## Density and mean nearest-neighbour distance of crystals of space group P3m1

The table below lists the density and mean nearest-neighbour distance of 12 crystals of space group P3m1, which I calculated with CHGNet 0.3.0 in the chgnet package. Mean atomic masses are taken from the formulas, not from the calculations.

| crystal | mean atomic mass (u) | density (g/cm³) | mean nearest-neighbour distance (Å) |
|---|---|---|---|
| Mg5CoO6 | 23 | 3.1 | 1.999 |
| Al7InN8 | 26 | 3.8 | 1.908 |
| GaAlN2 | 31 | 4.6 | 1.919 |
| Al6AsP5 | 33 | 2.5 | 2.389 |
| Ce2YScO6 | 51 | 6.0 | 2.264 |
| VMnAsP | 53 | 6.4 | 2.355 |
| AlIn3N4 | 53 | 6.0 | 2.070 |
| Ga3As2P | 65 | 4.8 | 2.423 |
| Hf5NbC3N3 | 89 | 12.3 | 2.271 |
| Al2InSb3 | 89 | 4.6 | 2.721 |
| CdPbS2 | 96 | 5.3 | 2.649 |
| FeCoPt | 103 | 13.3 | 2.519 |

I see a tendency for the mean nearest-neighbour distance to follow the mean atomic mass: where the mean atomic mass is higher, the mean nearest-neighbour distance is mostly larger too. An example against the trend: AlIn3N4 has a higher mean atomic mass than Al6AsP5, 53 u compared with 33 u, and still a smaller mean nearest-neighbour distance, 2.070 Å compared with 2.389 Å.

A further counterexample is FeCoPt compared with Al2InSb3. The mean atomic mass of FeCoPt is higher (103 u vs. 89 u), while its mean nearest-neighbour distance of 2.519 Å is smaller than the 2.721 Å I computed for Al2InSb3. No crystal in the table exceeds Al2InSb3 in mean nearest-neighbour distance (2.721 Å), and none falls below Al7InN8 (1.908 Å). Whether all of these crystals can actually be made is not something these calculations show. Some of them exist only on paper.